**Crystals of three elements: Young's modulus, volume per atom and minimum optical phonon frequency**

Below are 10 crystals of three elements with their Young's modulus, volume per atom and minimum optical phonon frequency, all computed with MEAM using LAMMPS.

```
crystal             Young's modulus (GPa)  volume per atom (Å³)  min. optical phonon at Γ (cm⁻¹)
Fe2CoNi (Imm2)                     190.73                  11.4                              139
Fe3CoNi8 (Pmmm)                    239.27                  11.2                              104
FeCoNi (C2/m)                      209.19                  11.3                              118
TiAl4Ni (Amm2)                     129.12                  15.0                              144
MnFe2Co (Imm2)                     185.61                  11.7                               86
Fe9Co5Ni2 (P4/mmm)                 181.23                  11.6                               69
Fe2Co3Ni3 (P-4m2)                  221.33                  11.3                              148
MnCo2Ni (Pmm2)                     195.00                  11.3                              134
Fe2Co2Ni (R3m)                     184.22                  11.3                               76
Fe2CoNi (P4/mmm)                   156.95                  11.6                              197
```

Of all entries, TiAl4Ni reaches the largest volume per atom, 15.0 Å³, while Fe3CoNi8 has the smallest volume per atom, 11.2 Å³. Sorting by volume per atom roughly reverses the order by Young's modulus, with lower Young's moduli mostly among crystals of larger volume per atom. The tendency fails for Fe2CoNi (Imm2) compared with Fe2Co2Ni. Its volume per atom is larger (11.4 Å³ against 11.3 Å³), but its Young's modulus is higher (190.73 GPa against 184.22 GPa). Fe3CoNi8 and Fe2Co2Ni have nearly the same volume per atom (11.2 Å³ and 11.3 Å³) but clearly different Young's moduli (239.27 GPa and 184.22 GPa).